Calculated with PBEsol in Quantum ESPRESSO, the maximum atomic spin moment and substitution energy of 6 boron-doped crystals are collected in the table below.

```
crystal  crystal structure                     defect  max. spin moment of an atom (μB)  substitution energy (eV)
GeC3O8                  C2  B-doped, cell of 24 atoms                              0.09                     -2.68
Ge3N4                I-43d  B-doped, cell of 28 atoms                              0.06                      0.18
Ge2SiN4              I-42d  B-doped, cell of 28 atoms                              0.07                      0.25
GeO2                P3_121  B-doped, cell of 27 atoms                              0.16                      0.65
TiSiO4                P321  B-doped, cell of 36 atoms                              0.18                      4.24
SiO2                    P1  B-doped, cell of 24 atoms                              0.16                      4.33
```

The substitution energy and the maximum atomic spin moment tend to rise together: crystals with a higher substitution energy mostly show a larger maximum atomic spin moment. Compare B-doped Ge3N4 and B-doped GeC3O8. Although the substitution energy of B-doped Ge3N4 is higher (0.18 eV against -2.68 eV), its maximum atomic spin moment (0.06 μB) is smaller than the 0.09 μB of B-doped GeC3O8. Of the entries, 3 contain silicon, and their mean substitution energy is 2.94 eV, compared with -0.62 eV for the remaining crystals.

The defects are neutral, and their energies are for atoms exchanged with the pure elements.